Listed: maximum zone-centre phonon frequency without LO shift, minimum optical phonon frequency, volume per atom and density of 10 crystals of four elements. All values were calculated with PBE in CP2K.

\begin{tabular}{lrrrr}
\hline
crystal & max. phonon at Γ, no LO shift (cm⁻¹) & min. optical phonon at Γ (cm⁻¹) & volume per atom (Å³) & density (g/cm³) \\
\hline
ScAlAsP (Pmm2) & 359.2 & 88 & 24.8 & 2.97 \\
BaSrZr2Se6 (P-6m2) & 284.9 & -67 & 28.9 & 5.06 \\
RbCaInP2 (P-4m2) & 305.0 & 41 & 35.4 & 2.84 \\
ScGaIn2O6 (P-6m2) & 628.5 & 75 & 12.7 & 5.75 \\
ScCuTeO (Pmm2) & 399.0 & 53 & 18.7 & 5.61 \\
NbWMo2Ge8 (Pmmm) & 259.5 & 116 & 15.9 & 9.16 \\
TiAlIrRu (P4mm) & 403.8 & 138 & 14.2 & 10.75 \\
Al4Sb2AsP (Pmm2) & 374.5 & 64 & 26.1 & 3.64 \\
Hf2SiGeO8 (C2) & 1050.0 & -64 & 23.8 & 3.41 \\
CuAgGeTe3 (Cm) & 201.9 & 33 & 30.6 & 5.67 \\
\hline
\end{tabular}

As a rule, the density falls as the volume per atom rises in this table. An exception is CuAgGeTe3: its volume per atom is larger than that of Hf2SiGeO8 (30.6 Å³ against 23.8 Å³), yet its density is higher (5.67 g/cm³ against 3.41 g/cm³).

The higher density of CuAgGeTe3 compared with Hf2SiGeO8, despite its larger volume per atom, follows from the mean atomic mass, which is 104.47 u for CuAgGeTe3 against 48.81 u for Hf2SiGeO8. Density being mean atomic mass divided by volume per atom, this explains it. Of all entries, the volume per atom is largest for RbCaInP2, at 35.4 Å³, and smallest for ScGaIn2O6, at 12.7 Å³. The 3 crystals that contain phosphorus have a mean volume per atom of 28.8 Å³, the others one of 20.7 Å³.

In the phonon table, imaginary frequencies are listed as negative values. A negative frequency indicates that the structure is not stable in the form computed.